In the table, 12 crystals that contain silicon appear with their Young's modulus, bulk modulus and mean nearest-neighbour distance. Each value was calculated with PET-OMAD-S in UPET.

```
crystal    structure  Young's modulus (GPa)  bulk modulus (GPa)  mean nearest-neighbour distance (Å)
SiGe       NiAs type                   73.9               81.48                               2.6016
Si2Ge3Pb      Pmn2_1                   79.5               59.62                               2.4312
LaMg4Si3      P4/mmm                   81.0               60.08                               2.6927
LaYPt4Si4       Cmmm                   87.5              142.69                               2.5735
TiTaSiC          R3m                  148.4              180.36                               2.2716
NbSi4C5         P3m1                  173.5              205.45                               1.9119
VWSi2C4         P3m1                  204.2              219.13                               1.9092
ScNbSi2       Pmn2_1                  205.5              133.91                               2.5270
NbSi            Cmcm                  212.2              169.68                               2.5050
W3SiO8          Immm                  236.8              288.03                               1.8568
NbMoSi          Fmmm                  248.0              195.63                               2.5559
Hf5SiN8        F-43m                  275.7              227.72                               1.9954
```

On the whole, the mean nearest-neighbour distance was smaller where the bulk modulus was higher. This did not hold for LaYPt4Si4 and Si2Ge3Pb. Although the bulk modulus was higher for LaYPt4Si4 (142.69 GPa) than for Si2Ge3Pb (59.62 GPa), the mean nearest-neighbour distance of LaYPt4Si4 (2.5735 Å) was larger than that of Si2Ge3Pb (2.4312 Å). Another departure appeared when NbMoSi was compared with NbSi. Although NbMoSi had a higher bulk modulus (195.63 GPa versus 169.68 GPa), the mean nearest-neighbour distance we obtained for it, 2.5559 Å, was larger than that of NbSi, which was 2.5050 Å. At one end of the range stood W3SiO8, with a bulk modulus of 288.03 GPa, the highest bulk modulus in the table. At the other end stood Si2Ge3Pb, with 59.62 GPa.